Listed below are 14 single layers that contain selenium together with their band gap, electron affinity and ionisation energy, as calculated in VASP at the r2SCAN level. The geometries used here come from an earlier relaxation with PBEsol.

```
crystal	band gap (eV)	electron affinity (eV)	ionisation energy (eV)
HfSe2	1.2	5.48	6.662
HfSn3Se8	0.6	5.72	6.297
Zr2Hf4Se7S5	1.0	5.11	6.095
VSeS	0.5	5.47	5.957
GaIn2Se3	2.2	3.74	5.944
Zr2Hf4Se11S	0.8	5.07	5.856
InSb2Se4Br	1.5	4.31	5.796
GaSe	2.3	3.41	5.756
PtSnSe4	1.1	4.67	5.737
ScSbSe3	0.7	4.93	5.643
P2Se3	2.1	3.57	5.623
ZrPtSe4	0.3	4.93	5.240
Sn2SeS	1.3	3.14	4.426
SnSe	1.0	3.24	4.261
```

As a general trend, a crystal with a higher ionisation energy tends to have a larger electron affinity too. The trend does not hold for GaSe and ZrPtSe4. Although the ionisation energy of GaSe is higher (5.756 eV against 5.240 eV), its electron affinity of 3.41 eV is smaller than the 4.93 eV of ZrPtSe4. Another counter-example is given by GaIn2Se3 and ScSbSe3. Although GaIn2Se3 has a higher ionisation energy (5.944 eV, against 5.643 eV for ScSbSe3), its electron affinity of 3.74 eV is smaller than the 4.93 eV found for ScSbSe3. The ionisation energy ranges from 4.261 eV for SnSe up to 6.662 eV for HfSe2.